### Table of change in volume per atom and distance to the site's neighbours for point defects in crystals that contain rhodium

For 8 point defects in crystals that contain rhodium, change in volume per atom and distance to the site's neighbours were computed using SevenNet-l3i5 in SevenNet 0.13.0, and the results are collected below.

```
crystal  crystal structure                                              defect  change in volume (%)  mean distance to neighbours (Å)
BaRh2          cubic Laves                          Sr-doped, cell of 24 atoms                 -0.79                             3.29
Ti2Rh               I4/mmm                          Ta-doped, cell of 27 atoms                  0.53                             2.92
Pt2Rh            CdI2 type    25% Pd, +1.5% biaxial strain in the (0001) plane                 -0.14                             2.79
RhRu3                P-6m2  8.33% Au, −0.5% biaxial strain in the (0001) plane                  1.71                             2.73
CoRh               WC type    8.33% Ni, +2% biaxial strain in the (0001) plane                  0.15                             2.62
Al4CuRh               I422                          Li-doped, cell of 24 atoms                  0.45                             2.62
RhRuO4              P2_1/c                                            12.5% As                 13.96                             2.19
LiRhF6                 R-3                          Ir-doped, cell of 32 atoms                 -0.85                             1.90
```

Plotted against each other, change in volume per atom and distance to the site's neighbours show no clear pattern for these crystals. Of all entries, RhRuO4 with 12.5% As has the largest change in volume per atom (13.96 %) and Ir-doped LiRhF6 the smallest (-0.85 %).